**Calculated minimum optical phonon frequency, refractive index and effective hole mass of crystals that contain zirconium**

Using VASP 6.6.1 at the PBE level, we obtain the minimum optical phonon frequency, refractive index and effective hole mass of 7 crystals that contain zirconium, listed in the table.

```
crystal,structure,min. optical phonon at Γ (cm⁻¹),long-wavelength refractive index,hole mass (mₑ)
ZrGeO4,Cmmm,131.8,2.23,1.769
ZrHfO4,Cmmm,106.5,2.21,2.041
ZrSnO4,Cmmm,128.5,2.18,1.792
Zr2SiSnO8,I-4m2,70.5,2.13,3.528
ZrTiSn2O6,Pmm2,-45.7,2.50,0.546
ZrTiGe2O6,Pmm2,-157.3,2.39,0.821
ZrTiPb2O6,Pmm2,45.2,2.48,0.574
```

The table shows a tendency for the refractive index to decrease as the effective hole mass increases. A comparison of ZrHfO4 and ZrSnO4 runs against this tendency. ZrHfO4 has the larger effective hole mass of the two (2.041 mₑ against 1.792 mₑ), while its refractive index (2.21) is higher than that of ZrSnO4 (2.18). The refractive index changes direction within the series ZrTiGe2O6 2.39, ZrTiSn2O6 2.50, ZrTiPb2O6 2.48, in which one element descends its group. ZrTiSn2O6 has the highest refractive index in the table (2.50), and Zr2SiSnO8 has the lowest refractive index (2.13). Each negative frequency in the table represents an imaginary phonon frequency. Its presence tells us that the structure, in this form, is not stable.